**Crystals of space group Pmm2 that contain selenium: band gap, volume per atom, minimum optical phonon frequency and maximum zone-centre phonon frequency without LO shift**

Calculations with PBEsol in VASP supply the band gap, volume per atom, minimum optical phonon frequency and maximum zone-centre phonon frequency without LO shift of 10 crystals of space group Pmm2 that contain selenium, and these values make up the table below.

```
crystal      band gap (eV)  volume per atom (Å³)  min. optical phonon at Γ (cm⁻¹)  max. phonon at Γ, no LO shift (cm⁻¹)
HgPbTeSe               0.0                  36.8                               11                                135.68
CdHg3Te3Se             0.0                  33.0                               20                                167.44
CdHgTeSe               0.0                  31.5                               25                                171.32
Be2Cd4Te5Se            0.9                  28.9                               25                                444.79
Zn2Cd4Te5Se            0.6                  31.0                               29                                187.48
Mg3CdTe3Se             1.6                  31.8                               40                                276.22
MgCdTeSe               1.1                  30.4                               45                                263.71
Zn4Te3Se               1.0                  26.5                               46                                207.18
ScCuSeS                1.1                  21.9                               48                                357.92
ZnCdSeS                0.9                  23.5                               60                                270.10
```

A general tendency may be observed here: the larger the band gap, the higher, as a rule, the maximum zone-centre phonon frequency without LO shift. The tendency does not hold in every case. Compare MgCdTeSe and Be2Cd4Te5Se: the former has the larger band gap (1.1 eV against 0.9 eV), but its maximum zone-centre phonon frequency without LO shift is lower (263.71 cm⁻¹ against 444.79 cm⁻¹). The mean band gap is 0.0 eV among the 3 crystals that contain mercury and 1.0 eV among the rest.

Whether each of these crystals can be made is not settled by calculations of this kind. Some of them exist only on paper.